## A table of minimum direct gaps for crystals that contain silicon

Collected here are the minimum direct gaps of 10 crystals that contain silicon, as obtained from MS2 calculations in GPAW 26.7.0. All calculations start from structures relaxed earlier with PBE. The mean atomic mass follows from the chemical formula alone and is not a result of the calculations.

| crystal | minimum direct gap (eV) | mean atomic mass (u) |
|---|---|---|
| SiO2 (P6_422) | 6.142 | 20.03 |
| SiC (P3m1) | 3.191 | 20.05 |
| SiGe (zinc blende) | 2.250 | 50.36 |
| Si3Ge3N8 (P-6) | 3.353 | 29.59 |
| ZrHfSi2O8 (I-4) | 4.808 | 37.82 |
| SnSiO4 (C2) | 3.269 | 35.13 |
| Si7Ge4Sn3 (Cm) | 0.749 | 60.23 |
| SiSnC2 (I-42d) | 1.475 | 42.70 |
| BaSc2Si2 (P4mm) | 1.014 | 56.68 |
| K2CdSiSe4 (I-4) | 2.509 | 66.82 |

Of all the entries, SiO2 reaches the largest minimum direct gap and Si7Ge4Sn3 the smallest minimum direct gap, at 6.142 eV and 0.749 eV respectively. Where the mean atomic mass is higher, the minimum direct gap is mostly smaller. An exception to the tendency is found in ZrHfSi2O8 and SiC, where the mean atomic mass is higher for ZrHfSi2O8 (37.82 u versus 20.05 u) while the minimum direct gap of ZrHfSi2O8 is larger (4.808 eV versus 3.191 eV). Close in mean atomic mass (20.03 u and 20.05 u), the crystals SiO2 and SiC are far apart in minimum direct gap, at 6.142 eV and 3.191 eV.